# Overview of mean nearest-neighbour distance, longitudinal speed of sound and elastic constant C33 in crystals that contain silver

For 14 crystals that contain silver, the mean nearest-neighbour distance, longitudinal speed of sound and elastic constant C33 were calculated with PET-OMat-S using UPET, and the results are given below.

```
crystal     structure  mean nearest-neighbour distance (Å)  longitudinal speed of sound (km/s)  C33 (GPa)
Th2Ag          I4/mcm                               3.1238                                2.91        107
LiLaAg          P-6m2                               2.9688                                2.96         36
Ag2Cl       CdI2 type                               2.7927                                3.06        121
ThAg2          P6/mmm                               2.9806                                3.37        100
AlAgTe2         I-42d                               2.6985                                3.52         53
TlFeAg2S4         I-4                               2.3734                                3.64         59
CoAg2Sn2        P-6m2                               2.6845                                4.03        158
ScAgSe2        P4/mmm                               2.7741                                4.15        125
NiAg2Ru        P4/mmm                               2.6868                                4.22        168
Co5NiAg6         P3m1                               2.6131                                4.30        194
Sc5NiAg4       P4/mmm                               2.9125                                4.48        107
CoCu2Ag         P-6m2                               2.5580                                4.53        210
Nb2Ni3Ag         R-3m                               2.5947                                5.43        266
Al3FeNi3Ag       P4mm                               2.4896                                5.76        176
```

- Of all entries, Th2Ag has the largest mean nearest-neighbour distance, 3.1238 Å, and TlFeAg2S4 the smallest, 2.3734 Å.
- As a tendency, mean nearest-neighbour distance and longitudinal speed of sound move in opposite directions across these crystals.
- The tendency does not hold for Sc5NiAg4 and TlFeAg2S4. With 2.9125 Å against 2.3734 Å, Sc5NiAg4 leads in mean nearest-neighbour distance, while its longitudinal speed of sound of 4.48 km/s is higher than the 3.64 km/s of TlFeAg2S4.